**Overview of the calculated band gap and formation energy of crystals that contain magnesium**

For 6 crystals that contain magnesium, the band gap and formation energy were calculated with LDA. The calculations were performed with VASP 6.6.1, and the results are collected in the table. Mean atomic masses were obtained from the chemical formulas rather than from the calculations.

```
crystal,structure,band gap (eV),formation energy (eV/atom),mean atomic mass (u)
MgCo2O4,Cmcm,0.34,-1.824,29
RbMgF3,cubic perovskite,7.51,-3.548,33
Mg2CdCu,Heusler,0.00,-0.067,56
MgHfN2,P3m1,2.36,-1.721,58
MgGePb2N4,I-4,0.00,-0.048,71
Mg2CuAg3,R-3m,0.00,-0.104,73
```

Where the band gap is larger, the formation energy is mostly lower. Counter to this tendency, the formation energy of MgHfN2 (-1.721 eV/atom) is higher than that of MgCo2O4 (-1.824 eV/atom), even though the band gap of MgHfN2 is larger (2.36 eV vs 0.34 eV).